# Table of ionisation energy, band gap and electron affinity for films that contain oxygen

For 13 films that contain oxygen, the ionisation energy, band gap and electron affinity were calculated with optB88-vdW using SIESTA, and the results are collected below. Crystal structures were taken from earlier PBE relaxations.

```
crystal,crystal structure,film,ionisation energy (eV),band gap (eV),electron affinity (eV)
AlCuO2(11-20),P6_3/mmc,5.8 Å,5.2,1.66,3.6
BaWO4(001),I4_1/a,9.7 Å,6.8,4.43,2.4
Ta2O5(010),Cmmm,6.6 Å,5.7,1.80,3.9
SiO2(0001),P3_121,7.4 Å,8.7,3.58,5.1
ZnSnO3(001),C2/m,12.0 Å,7.8,1.47,6.3
YNbO4(110),C2/c,9.6 Å,5.5,3.39,2.2
BaLaGaO4(100),I4mm,6.0 Å,4.0,1.11,2.9
HfGeO4(100),Cmmm,9.8 Å,7.9,0.38,7.5
HfO2(100),P4_2/nmc,10.8 Å,6.1,3.82,2.3
TiO2(010),Pbca,9.3 Å,7.9,2.61,5.3
NbVO4(100),Imm2,4.0 Å,4.3,0.28,4.0
HfTiO4(001),C2/m,6.5 Å,8.5,3.80,4.7
ZrGeO4(001),I4_1/a,5.3 Å,7.4,3.37,4.1
```

Values of ionisation energy range from 4.0 eV for BaLaGaO4(100) to 8.7 eV for SiO2(0001). Across the table, a larger electron affinity and a higher ionisation energy generally occur together.

The trend does not hold for NbVO4(100) and BaWO4(001), among others: NbVO4(100) has the larger electron affinity of the two (4.0 eV against 2.4 eV) but a lower ionisation energy (4.3 eV against 6.8 eV). AlCuO2(11-20) and HfO2(100) likewise deviate from the trend. With 3.6 eV, the electron affinity of AlCuO2(11-20) is larger than the 2.3 eV of HfO2(100), but the ionisation energy of AlCuO2(11-20) is lower: 5.2 eV against 6.1 eV.